Here we look at 11 boron-doped crystals. For each one, the table gives the distance to the site's neighbours and substitution energy as calculated with PBE using VASP 6.6.1.

| crystal | crystal structure | defect | mean distance to neighbours (Å) | substitution energy (eV) |
|---|---|---|---|---|
| Hf5C2N3 | C2/m | B-doped, cell of 30 atoms | 2.311 | 2.33 |
| ZrHfTiN3 | P3m1 | B-doped, cell of 24 atoms | 2.291 | 2.36 |
| HfTa3C4 | Pm-3m | B-doped, cell of 32 atoms | 2.270 | 0.29 |
| W3MoN4 | Cm | B-doped, cell of 24 atoms | 2.213 | -1.47 |
| Li2F | CdI2 type | B-doped, cell of 27 atoms | 2.196 | 7.51 |
| SiGe3 | P3m1 | B-doped, cell of 32 atoms | 2.185 | 0.96 |
| Ti3NbAl2C2 | P3m1 | B-doped, cell of 32 atoms | 2.163 | 1.47 |
| Si4SnC5 | P3m1 | B-doped, cell of 30 atoms | 1.977 | 1.56 |
| GaAlN2 | Pmc2_1 | B-doped, cell of 32 atoms | 1.668 | 0.30 |
| ZnBeO2 | P3m1 | B-doped, cell of 36 atoms | 1.547 | 2.78 |
| CaCN2 | R-3m | B-doped, cell of 32 atoms | 1.338 | 1.14 |

A first guess might be that distance to the site's neighbours and substitution energy go together, but in this table they show no clear relation. Even with almost the same distance to the site's neighbours, 2.196 Å for B-doped Li2F and 2.163 Å for B-doped Ti3NbAl2C2, these two crystals differ clearly in substitution energy, at 7.51 eV and 1.47 eV. Here every defect is neutral, and the energies assume that atoms are exchanged with the pure elements.